For 11 crystals that contain cobalt, we calculated the mean nearest-neighbour distance, density and formation energy with LDA, using SIESTA, and gathered the results in the table. Volumes from LDA tend to be a little smaller than measured, which makes the densities come out slightly high.

| crystal | structure | mean nearest-neighbour distance (Å) | density (g/cm³) | formation energy (eV/atom) |
|---|---|---|---|---|
| InCoSn2 | P-6m2 | 2.6041 | 8.10 | 0.033 |
| Co2Pt2SiGe3 | Pm | 2.3586 | 11.19 | -0.432 |
| Co4Si3Ge | R3 | 2.2965 | 7.65 | -0.648 |
| TaAlCo2 | P4/mmm | 2.4729 | 11.18 | -0.477 |
| Co2IrSn3 | Cmmm | 2.6099 | 10.66 | -0.123 |
| TiCo2O4 | spinel | 1.8862 | 5.47 | -1.996 |
| In4CoAg6Au | Cm | 2.7892 | 10.96 | 0.011 |
| TaCoAgRu | Pmmm | 2.6235 | 13.52 | 0.041 |
| Co5CuSn6 | P-3m1 | 2.5189 | 9.09 | -0.015 |
| CoPtSi2 | Pm | 2.2912 | 9.99 | -0.731 |
| Co2NiPdSi3Ge | Pm | 2.2809 | 7.39 | -0.559 |

Crystals with a larger mean nearest-neighbour distance tend to have a higher formation energy as well, though not in every case. Not every crystal fits. Co4Si3Ge has a mean nearest-neighbour distance of 2.2965 Å and Co2NiPdSi3Ge one of 2.2809 Å, so the mean nearest-neighbour distance of Co4Si3Ge is larger. Yet the formation energy of Co4Si3Ge is lower: -0.648 eV/atom against -0.559 eV/atom. Of all the crystals here, In4CoAg6Au has the largest mean nearest-neighbour distance (2.7892 Å) and TiCo2O4 the smallest (1.8862 Å).